## Calculated formation energy, volume per atom and density for crystals of space group I4/mmm

The table below lists formation energy, volume per atom and density for 9 crystals of space group I4/mmm. All values were calculated with LDA in Quantum ESPRESSO.

```
crystal,formation energy (eV/atom),volume per atom (Å³),density (g/cm³)
La2Hf3Ag2O10,-3.10,13.53,8.59
La2Zr3Ag2O10,-3.01,13.67,6.63
La2Ti3Ag2O10,-2.99,11.80,6.60
La2Ag2Ge3O10,-2.17,11.63,7.32
YAl3N4,-1.41,10.00,4.69
AlGaNi12Si2,-0.46,10.34,8.61
V2Sn,-0.12,14.93,8.18
KCu2BN2,-0.11,11.08,5.12
CsZn2Al2,0.20,22.79,4.63
```

CsZn2Al2 comes out with the largest volume per atom, 22.79 Å³. At the other end is YAl3N4, with 10.00 Å³. I see no clear relation between density and volume per atom in this table. Density is the mean atomic mass divided by the volume per atom. With the mass in u and the volume in Å³, multiplying by 1.6605 gives g/cm³. Moving one element down its group, we get La2Ti3Ag2O10 11.80 Å³, La2Zr3Ag2O10 13.67 Å³, La2Hf3Ag2O10 13.53 Å³. The volume per atom neither rises nor falls throughout. LDA usually gives volumes slightly smaller than measured. So its densities are slightly too high.